Elastic constant C11, Debye temperature and lattice parameter a of crystals with the rock-salt structure

For 8 crystals with the rock-salt structure, the elastic constant C11, Debye temperature and lattice parameter a were calculated at the PET-OMat-S+D3(BJ) level using UPET. The results are collected in the following table.

```
crystal  C11 (GPa)  elastic Debye temperature (K)   a (Å)
AlN         422.33                           1161  4.0274
MgO         300.40                            929  4.2113
BaO         140.33                            306  5.5697
MgSe        134.74                            399  5.4246
BaS         100.81                            250  6.3889
BaSe         90.79                            210  6.6086
BaTe         76.96                            172  6.9951
CsF          46.15                            168  6.0488
```

The highest elastic constant C11 in the table belongs to AlN, with 422.33 GPa. The lowest belongs to CsF, with 46.15 GPa. As a rule, though not without exception, a crystal with a higher elastic constant C11 also has a higher Debye temperature. An exception: BaO has a higher elastic constant C11 than MgSe (140.33 GPa and 134.74 GPa), but the Debye temperature of BaO, 306 K, is lower than that of MgSe, 399 K.